# Table of density of states near the Fermi level, mean nearest-neighbour distance and density for crystals that contain germanium

Listed below are 12 crystals that contain germanium with their density of states near the Fermi level, mean nearest-neighbour distance and density. All values were computed with PBEsol using the unnamed code.

| crystal | DOS within 0.2 eV of the Fermi level (states/eV per atom) | mean nearest-neighbour distance (Å) | density (g/cm³) |
|---|---|---|---|
| TiWGe (R3m) | 1.016 | 2.7397 | 10.743 |
| Co3Si4Ge (R3) | 0.638 | 2.3470 | 6.265 |
| TiVGe (P-62m) | 0.842 | 2.5341 | 6.416 |
| HfGeTe (P4/nmm) | 0.210 | 2.8277 | 10.113 |
| Si2GeSn (P3m1) | 0.121 | 2.4567 | 4.273 |
| Ti2MoSi4Ge2 (C222) | 0.301 | 2.5412 | 5.875 |
| Cs2HgGeCl6 (Amm2) | 0.050 | 2.7650 | 4.254 |
| Ni2Si2Ge (I4/mmm) | 0.468 | 2.3975 | 5.960 |
| GeSn5C4 (R3m) | 0.227 | 2.2293 | 6.605 |
| Mg2ZnGeS4 (P4mm) | 0.050 | 2.5491 | 3.745 |
| HfTiSiGe (Cmm2) | 0.513 | 2.6122 | 8.358 |
| Mn2CoRhGe2 (P-6m2) | 0.708 | 2.4185 | 9.109 |

Within this set, the mean nearest-neighbour distance gives no useful indication of the density of states near the Fermi level. The mean nearest-neighbour distance of TiVGe, 2.5341 Å, is close to that of Mg2ZnGeS4, 2.5491 Å. Their density of states near the Fermi level differs markedly, 0.842 states/eV per atom against 0.050 states/eV per atom.